Listed below are 16 crystals that contain indium together with their minimum optical phonon frequency and lattice thermal conductivity at 300 K. All values were calculated with PET-OMat-S using UPET.

| crystal | structure | min. optical phonon at Γ (cm⁻¹) | lattice thermal conductivity at 300 K (W/(m K)) |
|---|---|---|---|
| GaInN2 | R3m | 106.88 | 64.8 |
| Sc2InN3 | I-4m2 | 124.28 | 42.0 |
| In3AsP2 | P-4m2 | 42.04 | 27.9 |
| MgAlInO4 | R3m | 117.69 | 17.9 |
| GaInO3 | P6_3/mmc | 81.28 | 16.8 |
| AlGa2In2As5 | I-4m2 | 45.95 | 14.9 |
| ZnIn2O4 | spinel | 75.71 | 13.6 |
| GaIn2As3 | I-4m2 | 50.40 | 13.3 |
| AlIn2Cu3O6 | C2/m | 75.30 | 13.2 |
| Al2InSb2As | I-4m2 | 47.86 | 10.7 |
| AlGa2In2Sb5 | I-4m2 | 36.30 | 9.7 |
| Al3GaIn2Sb6 | P3m1 | 24.18 | 9.2 |
| In6SbP5 | P3m1 | 27.44 | 8.6 |
| In5SbAs3P | R3m | 26.97 | 7.3 |
| In6Sb5P | Pmm2 | 27.35 | 6.7 |
| In2Se2S | Imm2 | 56.17 | 2.4 |

When the crystals are compared by minimum optical phonon frequency, those with the higher values are mostly found to have a higher lattice thermal conductivity at 300 K too. This does not hold for every pair. AlIn2Cu3O6 has a higher minimum optical phonon frequency than In3AsP2 (75.30 cm⁻¹ against 42.04 cm⁻¹), but a lower lattice thermal conductivity at 300 K (13.2 W/(m K) against 27.9 W/(m K)).